For 7 crystals of space group Cm that contain selenium, the table reports the band gap, volume per atom and density. These are calculated values: CP2K was used with PBE+D3(BJ) throughout.

```
crystal     band gap (eV)  volume per atom (Å³)  density (g/cm³)
Cu2GeSe3            0.000                  21.9            5.506
Cd3Te2Se            0.391                  33.0            5.623
Cd6TeSe2S3          0.473                  28.2            5.190
Cd3Se2S             0.652                  27.6            5.287
Cd3SeS2             0.823                  26.7            4.980
Zn2TeSe             0.934                  25.7            5.450
Ge2SeS3             1.185                  26.0            3.409
```

The volume per atom ranges from 21.9 Å³ for Cu2GeSe3 to 33.0 Å³ for Cd3Te2Se. In this table, the volume per atom and the band gap show no clear relation to each other. If the table is split into the 4 crystals that contain cadmium and the rest, the mean volume per atom is 28.9 Å³ for the first group and 24.5 Å³ for the second.